Crystals that contain oxygen and their minimum direct gaps

For 9 crystals that contain oxygen, we calculated the minimum direct gaps with G0W0@PBE as implemented in VASP. The geometries come from an earlier relaxation with r2SCAN. The mean atomic mass follows from the formula alone and does not come from the calculations.

| crystal | mean atomic mass (u) | minimum direct gap (eV) |
|---|---|---|
| SrTiPb2O6 (P4mm) | 64.59 | 2.01 |
| Hf2TiO6 (P-3m1) | 55.65 | 3.54 |
| NaLaSn2O6 (Fm-3m) | 49.53 | 3.17 |
| Zr3HfO8 (P4/mmm) | 48.35 | 4.83 |
| AlGaIn2O6 (Cm) | 42.23 | 3.43 |
| Sr2TiO4 (I4/mmm) | 41.01 | 4.01 |
| HfTi3O8 (C2/m) | 37.51 | 3.34 |
| Si3GeO8 (C2/m) | 23.74 | 6.75 |
| CaZnC2O6 (R-3) | 22.55 | 7.87 |

The minimum direct gap is largest for CaZnC2O6 and smallest for SrTiPb2O6. There is a tendency for the minimum direct gap to be smaller where the mean atomic mass is higher. Zr3HfO8 and HfTi3O8 run against this tendency. Zr3HfO8 has the higher mean atomic mass of the two (48.35 u against 37.51 u), yet its minimum direct gap is larger (4.83 eV against 3.34 eV).

These calculations do not establish that every crystal considered here can be made. Some are known only on paper.